This table covers 10 crystals that contain silicon. For each of them it gives the density of states near the Fermi level and maximum atomic spin moment. The values come from optB88-vdW calculations run in VASP 6.6.1. The geometries come from a prior relaxation with PBEsol.

```
crystal      structure  DOS within 0.2 eV of the Fermi level (states/eV per atom)  max. spin moment of an atom (μB)
NbMnSi2Pb2        C2/m                                                       0.63                             3.428
MnCo3Si3Pb          R3                                                       0.58                             1.473
TiMnSi2Pb2        C2/m                                                       0.71                             3.510
HfMnSi2Pb2        C2/m                                                       0.64                             3.479
Mn2ZnNi4Si        R-3m                                                       0.63                             3.211
Ca2FeMoSi2       P-4m2                                                       0.67                             2.054
Co3Pd2RuSi3       Amm2                                                       0.87                             0.796
MnSi             P2_13                                                       0.68                             0.956
TiSi2SnC2         Imm2                                                       0.49                             0.681
Mn2CdNi4Si        R-3m                                                       0.63                             3.259
```

No crystal in the table exceeds the density of states near the Fermi level of Co3Pd2RuSi3, which is 0.87 states/eV per atom. None falls below that of TiSi2SnC2, which is 0.49 states/eV per atom. The density of states near the Fermi level and the maximum atomic spin moment show no clear relation in this table.